**A table of band gaps for crystals that contain oxygen**

For 10 crystals that contain oxygen, the following table gives the band gaps as calculated with TPSS in VASP 6.6.1. The crystal structures had been relaxed beforehand with PBEsol. Keep in mind that the mean atomic mass column is taken from the formula, not from the calculations. A calculation of this kind cannot tell us whether a crystal can be made, and some of the crystals listed here exist only on paper.

```
crystal	structure	band gap (eV)	mean atomic mass (u)
PbBiClO2	Cmcm	2.046	96.7
HfO2	Pbca	4.462	70.2
Ba2NbFeO6	P4/mmm	0.000	51.9
Ca2HfRuO6	C2/m	0.000	45.6
HfTi2NbO8	Cmmm	0.000	41.3
Ge2SnO6	C222	2.853	40.0
Ti2VWO8	C222	0.000	38.2
Ti2SiO	Cmmm	0.000	35.0
Ga2Si2O7	C2/c	4.156	28.0
SiO2	Pnma	5.728	20.0
```

In this table, the band gap and the mean atomic mass show no clear relation to each other.